## Crystals that contain antimony: mean nearest-neighbour distance and density

The table gives mean nearest-neighbour distance and density of 8 crystals that contain antimony. These are calculated values, obtained with revPBE+D3(BJ) in SIESTA 5.4.2. Mean atomic mass is included for reference. It is derived from the formula alone.

| crystal | mean nearest-neighbour distance (Å) | mean atomic mass (u) | density (g/cm³) |
|---|---|---|---|
| Sb2Te3 (Pnma) | 2.9405 | 125.26 | 6.66 |
| Ga3SbAs2 (Imm2) | 2.4988 | 80.13 | 5.32 |
| In2SbP (P-4m2) | 2.6492 | 95.59 | 5.29 |
| In3SbP2 (P3m1) | 2.5967 | 88.03 | 5.12 |
| Ga3SbAsP (Imm2) | 2.4668 | 72.80 | 5.05 |
| In4SbP3 (P-43m) | 2.6030 | 84.25 | 5.04 |
| Al2In2Sb2AsP (Pm) | 2.5468 | 79.13 | 4.74 |
| Ga3SbP2 (P3m1) | 2.4064 | 65.48 | 4.73 |

The density ranges from 4.73 g/cm³ for Ga3SbP2 to 6.66 g/cm³ for Sb2Te3. The trend is positive. Crystals whose mean atomic mass is higher usually show a higher density.

In3SbP2 and Ga3SbAs2 do not fit. With 88.03 u against 80.13 u, In3SbP2 has the higher mean atomic mass. Its density, 5.12 g/cm³, is nonetheless lower than that of Ga3SbAs2, 5.32 g/cm³. In3SbP2 is less dense than Ga3SbAs2 although its atoms are heavier. The reason is volume: 28.5 Å³ per atom for In3SbP2, against 25.0 Å³ for Ga3SbAs2. Density is mean atomic mass over volume per atom.